**Basal-plane Drude plasma energy, lattice parameter a and basal-plane product of resistivity and mean free path for a set of crystals with the hcp structure**

Calculations with VASP 6.6.1 at the AM05 level have now been completed for 10 crystals with the hcp structure, and the table gives their basal-plane Drude plasma energy, lattice parameter a and basal-plane product of resistivity and mean free path.

| crystal | basal-plane Drude plasma energy (eV) | a (Å) | basal-plane product of resistivity and mean free path (×10⁻¹⁶ Ω m²) |
|---|---|---|---|
| Sr | 2.19 | 4.211 | 41.193 |
| Y | 3.44 | 3.608 | 14.644 |
| Zr | 3.93 | 3.184 | 15.198 |
| Mg | 7.45 | 3.183 | 9.803 |
| Hf | 4.16 | 3.158 | 15.188 |
| Ti | 3.87 | 2.901 | 12.444 |
| Os | 8.09 | 2.721 | 6.397 |
| Tc | 7.75 | 2.717 | 5.477 |
| Ru | 8.58 | 2.686 | 5.109 |
| Be | 6.22 | 2.263 | 16.414 |

- The largest lattice parameter a in the table belongs to Sr, at 4.211 Å, and the smallest to Be, at 2.263 Å.
- Looking across the table, lattice parameter a tends to fall as basal-plane Drude plasma energy rises, although the trend is not strict.
- The trend does not hold for Os and Be. Although Os has the higher basal-plane Drude plasma energy (8.09 eV against 6.22 eV), its lattice parameter a is larger: 2.721 Å against 2.263 Å.
- Mg and Ti also go against the tendency. Although the basal-plane Drude plasma energy of Mg is higher (7.45 eV against 3.87 eV), its lattice parameter a of 3.183 Å is larger than the 2.901 Å found for Ti.